# Screening of crystals of four elements: formation energy and net spin moment per atom

Listed below are the formation energy and net spin moment per atom of 10 crystals of four elements, as obtained from calculations at the PBE level with VASP. Calculations of this type leave open whether all of these crystals can be made. Several of them exist only on paper.

| crystal | formation energy (eV/atom) | net moment per atom (μB) |
|---|---|---|
| RbMnCuN2 (P-4m2) | 0.102 | 0.60 |
| KZn6In3Co2 (P6/mmm) | 0.081 | 0.10 |
| MnFeNiPd (Ama2) | 0.000 | 1.87 |
| Nb2VCo6Ni3 (P6_3mc) | -0.085 | 0.64 |
| LuAl2In2Ni (Cmcm) | -0.262 | 0.00 |
| CaOsTeO2 (P4/mmm) | -0.797 | 0.03 |
| ZrHfCr4N6 (P3m1) | -0.830 | 0.84 |
| Cs2MoBr3Cl3 (R3m) | -1.379 | 0.22 |
| SrRu2PbO6 (Pmn2_1) | -1.392 | 0.35 |
| K6CrRhF12 (R-3m) | -2.581 | 0.15 |

Among the crystals in the table, RbMnCuN2 has the highest formation energy, at 0.102 eV/atom, and K6CrRhF12 has the lowest formation energy, at -2.581 eV/atom. The data do not indicate a systematic dependence of the formation energy on the net spin moment per atom. Averaged over the 3 crystals that contain nickel, the formation energy is -0.116 eV/atom. The remaining crystals average -0.971 eV/atom.